### Table of mean nearest-neighbour distance and density of states near the Fermi level for crystals of space group Pm

For 12 crystals of space group Pm, we calculated the mean nearest-neighbour distance and density of states near the Fermi level with PBEsol in Quantum ESPRESSO 7.5, and the results are gathered in the table below. We should keep in mind that the mean atomic mass comes from the formula alone, not from the calculations.

| crystal | mean nearest-neighbour distance (Å) | DOS within 0.2 eV of the Fermi level (states/eV per atom) | mean atomic mass (u) |
|---|---|---|---|
| AlGa3As3N | 2.19 | 0.04 | 59 |
| AlCd2Cu | 2.60 | 0.23 | 79 |
| Si5C3 | 1.84 | 0.24 | 22 |
| Pt4SiGe3 | 2.46 | 0.24 | 128 |
| NbV2CN2 | 1.96 | 0.24 | 39 |
| Ni3Pd3Si2Ge | 2.34 | 0.25 | 69 |
| NiPd3Si2Ge2 | 2.40 | 0.27 | 72 |
| NbW2CN2 | 2.04 | 0.34 | 83 |
| HfPt4Si3 | 2.42 | 0.36 | 130 |
| CrFeB7C | 1.76 | 0.37 | 20 |
| HfCoPt2Si4 | 2.37 | 0.42 | 92 |
| MnCo2Pd5 | 2.58 | 0.97 | 88 |

The mean nearest-neighbour distance ranges from 1.76 Å for CrFeB7C up to 2.60 Å for AlCd2Cu. There is a general tendency for the mean atomic mass to be higher in crystals whose mean nearest-neighbour distance is larger.

Compare AlCd2Cu with HfPt4Si3. Although the mean nearest-neighbour distance of AlCd2Cu (2.60 Å) is larger than that of HfPt4Si3 (2.42 Å), the mean atomic mass of AlCd2Cu (79 u) is lower than that of HfPt4Si3 (130 u). We see the same kind of departure when comparing Ni3Pd3Si2Ge with NbW2CN2. Here Ni3Pd3Si2Ge has the larger mean nearest-neighbour distance, 2.34 Å as opposed to 2.04 Å, and yet its mean atomic mass (69 u) is lower than that of NbW2CN2 (83 u).